### Calculated Fermi velocity and volume per atom of crystals that contain magnesium

The table below lists the Fermi velocity and volume per atom of 8 crystals that contain magnesium, as they were calculated with rev-vdW-DF2 in VASP 6.6.1.

```
crystal      structure  mean Fermi velocity (×10⁵ m/s)  volume per atom (Å³)
MgIrAs2            R3m                             4.8                  23.6
MgRuAs2            R3m                             3.3                  23.4
MgSc         CsCl type                             3.1                  22.8
MgSiAsP            R3m                             3.1                  22.7
MgSe2        CdI2 type                             3.9                  22.5
Mg2Pd     antifluorite                            10.1                  20.6
MgAgAuSn         F-43m                             8.9                  19.5
MgAg         CsCl type                            13.3                  18.0
```

The largest volume per atom in the table was that of MgIrAs2, 23.6 Å³, and the smallest was that of MgAg, 18.0 Å³. Where the Fermi velocity was higher, the volume per atom was mostly smaller. An exception was found in MgIrAs2 and MgSiAsP. Although the Fermi velocity was higher for MgIrAs2 (4.8 ×10⁵ m/s) than for MgSiAsP (3.1 ×10⁵ m/s), the volume per atom of MgIrAs2 was larger: 23.6 Å³ against 22.7 Å³. Crystals that contain arsenic, of which there were 3, had a mean volume per atom of 23.2 Å³, compared with 20.7 Å³ for all others.